**The lattice parameter c and volume per atom of crystals of space group Pmmn that contain copper**

For 6 crystals of space group Pmmn that contain copper, the lattice parameter c and volume per atom were calculated with EAM, using LAMMPS 22 Jul 2025. The table collects the results. The mean atomic mass in the table follows from the formula alone and needs no calculation.

```
crystal  mean atomic mass (u)   c (Å)  volume per atom (Å³)
Al5Cu                      33  4.7070                  14.7
CuAg                       86  4.7729                  14.9
CoCu                       61  5.0852                  11.5
CuPt                      129  5.2550                  12.9
AlCu                       45  5.2992                  13.1
Cu3Pb                      99  5.3689                  15.6
```

In this table, the lattice parameter c and the volume per atom show no clear relation. The volume per atom ranges from 11.5 Å³ for CoCu to 15.6 Å³ for Cu3Pb.